**A look at the lattice parameter b, lattice parameter c and density of crystals of space group Cmm2 that contain sulfur**

The table below lists the lattice parameter b, lattice parameter c and density of 14 crystals of space group Cmm2 that contain sulfur. I calculated all values with MACE-MPA-0 in MACE 0.3.16.

| crystal | b (Å) | c (Å) | density (g/cm³) |
|---|---|---|---|
| Cu2Ag2SO | 7.4691 | 4.8450 | 5.58 |
| Cu3AsSe2S2 | 7.7388 | 5.5018 | 4.96 |
| MgZn3Se2S2 | 8.0136 | 5.6757 | 4.04 |
| Zn3CdSe2S2 | 8.1040 | 5.7389 | 4.71 |
| TaCu3Se2S2 | 8.1203 | 5.6453 | 5.47 |
| NbCu3Se2S2 | 8.1352 | 5.6405 | 4.68 |
| Ti2TaVS8 | 8.3209 | 6.7674 | 4.17 |
| ZrHfTi2S8 | 8.4838 | 7.1111 | 4.04 |
| SiGeSn2S8 | 8.4998 | 7.2341 | 3.79 |
| MgCd3Se2S2 | 8.5477 | 6.0441 | 4.42 |
| Hf2TiNbS8 | 8.5559 | 7.0467 | 4.88 |
| TaAu3Te2S2 | 8.8477 | 6.0897 | 7.96 |
| CdHg3Te2S2 | 8.9376 | 6.3763 | 6.75 |
| Rb2K2SeS4 | 9.6129 | 6.7720 | 2.47 |

The largest lattice parameter c in the table belongs to SiGeSn2S8, at 7.2341 Å, and the smallest to Cu2Ag2SO, at 4.8450 Å. I see a general tendency for the lattice parameter b to be larger when the lattice parameter c is larger. It is a tendency, not a law.

The rule does not hold for ZrHfTi2S8 compared with TaAu3Te2S2. Its lattice parameter c is larger (7.1111 Å versus 6.0897 Å), but its lattice parameter b is smaller (8.4838 Å versus 8.8477 Å). Averaging the lattice parameter c gives 5.4082 Å for the 4 crystals that contain copper and 6.4856 Å for all the others.